### Table of density and volume per atom for crystals of three elements

The density and volume per atom shown here for 7 crystals of three elements come from PBE+D3(BJ) calculations run in GPAW. No calculation is needed for the mean atomic mass, since the formula fixes it.

```
crystal   structure  density (g/cm³)  volume per atom (Å³)  mean atomic mass (u)
ZnI2O6           P3            5.403                 14.18                 46.13
BaAgAs     P6_3/mmc            6.515                 27.20                106.71
BiSbS2         P3m1            6.403                 25.60                 98.72
Zr3PtSe8      P-3m1            6.555                 23.23                 91.71
Ge2N2O         Imm2            4.532                 13.87                 37.85
LiGaSe2       P-6m2            4.028                 24.18                 58.65
Re3S4Cl         P-1            7.491                 20.01                 90.29
```

At 27.20 Å³, the volume per atom of BaAgAs is the largest volume per atom here. The smallest volume per atom is that of Ge2N2O, at 13.87 Å³. On the whole, a higher mean atomic mass goes along with a larger volume per atom in this table. Not every pair fits. The mean atomic mass of Zr3PtSe8 is higher than that of LiGaSe2 (91.71 u against 58.65 u), and still the volume per atom of Zr3PtSe8 is smaller (23.23 Å³ against 24.18 Å³).